Computed longitudinal speed of sound, Young's modulus and transverse speed of sound for crystals that contain sulfur

The table lists the longitudinal speed of sound, Young's modulus and transverse speed of sound of 8 crystals that contain sulfur, as calculated with PET-OMAD-S in UPET.

```
crystal    structure  longitudinal speed of sound (km/s)  Young's modulus (GPa)  transverse speed of sound (km/s)
K3NaH4S4          P1                                 3.0                      7                             1.407
Pb4Te3S        Pm-3m                                 3.0                     55                             1.621
AgHgPS3           Cc                                 3.2                     41                             1.649
Sn4TeSe2S       C2/m                                 3.6                     60                             1.942
AlGaTeS2          Cc                                 3.8                     48                             2.275
CdS        rock salt                                 4.5                     93                             2.429
TaNbSbPS2         Pm                                 4.7                    129                             2.656
W2MoS6O3        Cmmm                                 6.5                    154                             3.786
```

Where the Young's modulus is higher, the transverse speed of sound is usually higher too. Not all crystals follow this pattern. For Pb4Te3S, the Young's modulus is 55 GPa and thus higher than the 41 GPa of AgHgPS3, while the transverse speed of sound of Pb4Te3S (1.621 km/s) is lower than that of AgHgPS3 (1.649 km/s). W2MoS6O3 shows the highest Young's modulus of the table and K3NaH4S4 the lowest.